### Crystals that contain iron: Poisson's ratio, volume per atom and Debye temperature

Calculations with r2SCAN in the unnamed plane-wave code gave the Poisson's ratio, volume per atom and Debye temperature of 6 crystals that contain iron shown in the table.

\begin{tabular}{lrrr}
\hline
crystal & Poisson's ratio & volume per atom (Å³) & elastic Debye temperature (K) \\
\hline
Fe3O4 (Fd-3m) & 0.359 & 10.8 & 527.31 \\
ZnFe2Co4Si (P4/nmm) & 0.280 & 11.1 & 537.10 \\
Ti4Fe8Sn3C (Pm-3m) & 0.289 & 12.5 & 506.12 \\
FeSe2 (Pnnm) & 0.179 & 16.4 & 485.50 \\
FeCu3Se2S2 (P-42m) & 0.278 & 19.9 & 248.72 \\
FeTe2 (Pnnm) & 0.178 & 21.2 & 372.06 \\
\hline
\end{tabular}

The data show a general tendency for volume per atom to fall as Poisson's ratio rises. Ti4Fe8Sn3C departs from the tendency relative to ZnFe2Co4Si: Poisson's ratio 0.289 against 0.280, volume per atom 12.5 Å³ against 11.1 Å³. Its volume per atom is thus larger although its Poisson's ratio is higher. The highest Poisson's ratio in the table is that of Fe3O4 (0.359), the lowest that of FeTe2 (0.178). Similar Poisson's ratio does not imply similar volume per atom: FeSe2 has 0.179 and 16.4 Å³, FeTe2 has 0.178 and 21.2 Å³.